The Young's modulus, minimum optical phonon frequency and Debye temperature of crystals of four elements

Calculations with PET-OMat-S in UPET 0.3.1 gave the Young's modulus, minimum optical phonon frequency and Debye temperature of 13 crystals of four elements, which are collected in the table below.

| crystal | Young's modulus (GPa) | min. optical phonon at Γ (cm⁻¹) | elastic Debye temperature (K) |
|---|---|---|---|
| CoPdRu2Si8 (P2/m) | 106 | 19.2 | 360.06 |
| Cd2HgSe2S (I-4m2) | 42 | 27.1 | 176.54 |
| Zn3GaNi3Pb (Amm2) | 72 | 28.2 | 232.49 |
| In8Ni2AgAu (P422) | 39 | 35.5 | 152.57 |
| Ga5InAs2P4 (Cm) | 102 | 47.8 | 352.36 |
| Al2Ga4P3N3 (Pm) | 147 | 64.3 | 497.28 |
| TiTaCrN3 (P-3m1) | 301 | 77.1 | 553.05 |
| ZrHf2MoO8 (Amm2) | 236 | 88.6 | 492.81 |
| Ti6VC2N5 (R3m) | 409 | 100.9 | 863.50 |
| V4WCN4 (P3m1) | 540 | 101.6 | 811.79 |
| TiTaNb2Co4 (Amm2) | 144 | 109.0 | 324.43 |
| YSc2InN4 (P1) | 272 | 121.7 | 622.58 |
| CrMoCN (P-6m2) | 530 | 124.3 | 821.49 |

The table showed a tendency for the minimum optical phonon frequency to be higher in crystals where the Young's modulus was higher. This tendency did not hold for TiTaCrN3 and TiTaNb2Co4. Although TiTaCrN3 had the higher Young's modulus (301 GPa against 144 GPa), its minimum optical phonon frequency of 77.1 cm⁻¹ was lower than the 109.0 cm⁻¹ of TiTaNb2Co4. For the 6 crystals in the table that contain nitrogen, the minimum optical phonon frequency averaged 98.3 cm⁻¹. The remaining crystals averaged 50.8 cm⁻¹.